The table lists the band gaps of 8 crystals of space group C2 that contain sulfur, calculated with HSE06@PBE in GPAW 26.7.0. Before these calculations, the geometries were relaxed with r2SCAN. The mean atomic mass requires no calculation, since the formula alone fixes it.

| crystal | band gap (eV) | mean atomic mass (u) |
|---|---|---|
| K2Hg3Ge2S8 | 2.381 | 72 |
| Sn4Se7S | 2.168 | 88 |
| In2Ag2TeS3 | 1.232 | 84 |
| Zn6TeS5 | 2.679 | 57 |
| Ge4Se7S | 2.586 | 73 |
| ZrGeSn2Se4S4 | 2.407 | 70 |
| AlGaCdTe2S2 | 1.971 | 75 |
| MgAlInTe2S2 | 2.191 | 69 |

- At the top of the band gap scale stands Zn6TeS5 with 2.679 eV, at the bottom In2Ag2TeS3 with 1.232 eV.
- Ordered by band gap, the crystals fall roughly into the reverse order of mean atomic mass.
- Compared with MgAlInTe2S2, Ge4Se7S has a larger band gap (2.586 eV against 2.191 eV) but a higher mean atomic mass (73 u against 69 u), contrary to the trend.
- Crystals that contain germanium, 3 in number, average 2.458 eV in band gap, while the remainder average 2.048 eV.